The table below lists the density of states near the Fermi level and work function of 7 films with (11-20) faces, calculated with PBEsol in SIESTA. These calculations start from structures that had already been relaxed with LDA.

<table>
<tr><th>crystal</th><th>crystal structure</th><th>film</th><th>DOS within 0.2 eV of the Fermi level (states/eV per atom)</th><th>work function (eV)</th></tr>
<tr><td>NbN(11-20)</td><td>WC type</td><td>14.6 Å</td><td>0.34</td><td>3.76</td></tr>
<tr><td>SrCuAgSi(11-20)</td><td>R3m</td><td>8.4 Å</td><td>0.32</td><td>3.23</td></tr>
<tr><td>CoPt(11-20)</td><td>R-3m</td><td>5.3 Å</td><td>1.25</td><td>4.82</td></tr>
<tr><td>Ti2CN(11-20)</td><td>R-3m</td><td>7.5 Å</td><td>0.33</td><td>3.36</td></tr>
<tr><td>NbAlN2(11-20)</td><td>P-3m1</td><td>7.2 Å</td><td>0.33</td><td>3.57</td></tr>
<tr><td>MnBi(11-20)</td><td>NiAs type</td><td>8.3 Å</td><td>0.57</td><td>4.03</td></tr>
<tr><td>NiPt(11-20)</td><td>R-3m</td><td>6.7 Å</td><td>1.58</td><td>4.53</td></tr>
</table>

In terms of density of states near the Fermi level, the extremes are NiPt(11-20) (1.58 states/eV per atom) and SrCuAgSi(11-20) (0.32 states/eV per atom). As a rule, though not in every case, the work function is larger where the density of states near the Fermi level is higher. NiPt(11-20) and CoPt(11-20) go against this tendency. NiPt(11-20) has the higher density of states near the Fermi level (1.58 states/eV per atom against 1.25 states/eV per atom), yet its work function is smaller (4.53 eV against 4.82 eV). The 3 crystals that contain nitrogen have a mean density of states near the Fermi level of 0.33 states/eV per atom, compared with 0.93 states/eV per atom for the rest.